## Calculated degree of spin polarisation near the Fermi level and mean nearest-neighbour distance of crystals that contain copper

The following table contains the degree of spin polarisation near the Fermi level and mean nearest-neighbour distance of 10 crystals that contain copper. All values are calculated, using PBE in GPAW.

| crystal | degree of spin polarisation (%) | mean nearest-neighbour distance (Å) |
|---|---|---|
| FeCu2 (fluorite) | 60.87 | 2.43 |
| FeCu2SnSe4 (I-42m) | 46.28 | 2.46 |
| CoCu (CsCl type) | 67.85 | 2.46 |
| Co3Cu (Cu3Au type) | 73.28 | 2.52 |
| Mn2CoCuSb2 (R3m) | 98.04 | 2.52 |
| FeCoCuAu (Pmm2) | 45.57 | 2.53 |
| NiCu2Pt (F-43m) | 37.41 | 2.55 |
| Ti4CuPd (P4/mmm) | 3.35 | 2.60 |
| Cs2Cu2I3Cl3 (Cm) | 37.36 | 2.67 |
| MnCoCuPb (F-43m) | 41.34 | 2.70 |

Of the crystals in the table, Mn2CoCuSb2 has the highest degree of spin polarisation near the Fermi level (98.04 %) and Ti4CuPd the lowest (3.35 %). The mean nearest-neighbour distance and the degree of spin polarisation near the Fermi level tend to move in opposite directions: where the mean nearest-neighbour distance is larger, the degree of spin polarisation near the Fermi level is mostly lower.

Comparing Mn2CoCuSb2 with FeCu2 gives a counterexample. The mean nearest-neighbour distance is larger for Mn2CoCuSb2 (2.52 Å against 2.43 Å), while the degree of spin polarisation near the Fermi level is higher (98.04 % against 60.87 %). For the 5 entries that contain cobalt, the degree of spin polarisation near the Fermi level averages 65.22 %. The remaining entries average 37.05 %.